Density, Young's modulus and elastic constant C12 of crystals of space group P-3m1

I calculated the density, Young's modulus and elastic constant C12 of 9 crystals of space group P-3m1 with r2SCAN, running the unnamed code, and set out the values in the table below.

\begin{tabular}{lrrr}
\hline
crystal & density (g/cm³) & Young's modulus (GPa) & C12 (GPa) \\
\hline
K2PdC2 & 2.9 & 42 & 18.4 \\
BaCd2Sb2 & 6.1 & 51 & 25.1 \\
Pb3SeS2 & 7.7 & 79 & 29.7 \\
SiGe5 & 4.9 & 140 & 38.6 \\
Zr4Al2CN & 5.5 & 239 & 62.1 \\
Ba3ZrHf2O9 & 7.6 & 263 & 95.3 \\
Ta2NbP3 & 9.4 & 237 & 109.0 \\
LaIn2N3 & 7.9 & 170 & 112.4 \\
Hf2TiC3 & 10.4 & 452 & 119.4 \\
\hline
\end{tabular}

The highest density in the table belongs to Hf2TiC3 and the lowest to K2PdC2. There is a tendency, though not a strict one, for the density to increase with the elastic constant C12. Consider SiGe5 and BaCd2Sb2. The elastic constant C12 is 38.6 GPa for SiGe5 and 25.1 GPa for BaCd2Sb2, so SiGe5 has the higher elastic constant C12. Its density, however, is lower: 4.9 g/cm³, as against 6.1 g/cm³.